# Net spin moments per atom of crystals of two elements

The following 16 crystals of two elements are listed with their net spin moments per atom, as calculated in VASP with r2SCAN. Structures: relaxed with PBEsol prior to these calculations. Unlike the other values, the mean atomic mass is not computed. It is derived from the formula.

| crystal | mean atomic mass (u) | net moment per atom (μB) |
|---|---|---|
| NiCu (WC type) | 61.1 | 0.122 |
| RuSn (P6/mmm) | 109.9 | 0.406 |
| GdAs (rock salt) | 116.1 | 3.497 |
| CoNi3 (R-3m) | 58.8 | 0.984 |
| Fe3Ni2 (C2/m) | 57.0 | 1.920 |
| FeRu (Fd-3m) | 78.5 | 1.176 |
| FeCo (Amm2) | 57.4 | 2.288 |
| FeCo (P2/c) | 57.4 | 2.290 |
| CoRh (P-6m2) | 80.9 | 1.100 |
| NiPd3 (C2/c) | 94.5 | 0.503 |
| EuH2 (rutile) | 51.3 | 2.333 |
| Gd2O3 (P-4m2) | 72.5 | 2.800 |
| GdCo5 (P6/mmm) | 75.3 | 2.476 |
| Co3Sn2 (R-3m) | 82.8 | 0.813 |
| CoIr (WC type) | 125.6 | 1.285 |
| GdIn (CsCl type) | 136.0 | 3.682 |

Net spin moment per atom ranges from 0.122 μB for NiCu to 3.682 μB for GdIn. For these crystals, mean atomic mass and net spin moment per atom are not related in any evident way. Mean net spin moment per atom: 3.114 μB for the 4 crystals that contain gadolinium, 1.268 μB for the rest.